UPET 0.3.1 calculations with PET-OMAD-S provided the transverse speed of sound and Poisson's ratio of the 17 crystals that contain carbon in the table.

```
crystal    structure  transverse speed of sound (km/s)  Poisson's ratio
TaNbVC2          R3m                              3.36            0.291
Si8GeC          Imm2                              4.46            0.258
LiCSN            R3m                              2.36            0.301
ZrSiC2           R3m                              3.48            0.347
TiTaNbCN2         Pm                              3.88            0.273
Ta5VC6         P-3m1                              3.50            0.270
HfW3C4         P-43m                              1.67            0.434
Nb2SiC        P4/mmm                              3.64            0.310
HfTaMoC3        Imm2                              3.27            0.300
GeSn4C3        P-43m                              2.83            0.277
Zr6CN5          C2/m                              4.36            0.253
Hf3Nb2CN4       R-3m                              3.59            0.256
TiAlWC         P-6m2                              3.60            0.231
Zr2Hf2CN3       C2/m                              3.79            0.243
TaSi3C4           Cm                              4.34            0.265
CaMgC2O6         R-3                              3.93            0.293
Ti2CN         P4/mmm                              5.78            0.222
```

Crystals with a higher Poisson's ratio generally have a lower transverse speed of sound. Contrary to this tendency, the transverse speed of sound of Nb2SiC (3.64 km/s) is higher than that of GeSn4C3 (2.83 km/s), even though the Poisson's ratio of Nb2SiC (0.310) is higher than that of GeSn4C3 (0.277).

TaSi3C4 and TiAlWC also run counter to the tendency. Although TaSi3C4 has the higher Poisson's ratio, at 0.265 compared with 0.231, its transverse speed of sound of 4.34 km/s is higher than the 3.60 km/s of TiAlWC. The transverse speed of sound is highest for Ti2CN, at 5.78 km/s, and lowest for HfW3C4, at 1.67 km/s.